The table below lists volume per atom and band gap for 8 crystals of space group Pm, all calculated with PBEsol in VASP.

| crystal | volume per atom (Å³) | band gap (eV) |
|---|---|---|
| ZrSi4GeN8 | 11.83 | 2.539 |
| Co4CuIrWMo | 11.93 | 0.000 |
| ZrHfTiPdSi4 | 15.70 | 0.000 |
| GePb2C | 21.68 | 0.000 |
| AlGaIn2Se4 | 23.79 | 0.723 |
| AlGa2InSbAs3 | 25.47 | 0.214 |
| Al2Ga2In2Sb5As | 29.70 | 0.000 |
| Pb4Te3S | 31.59 | 0.404 |

For these crystals, the volume per atom does not follow the band gap in any consistent way.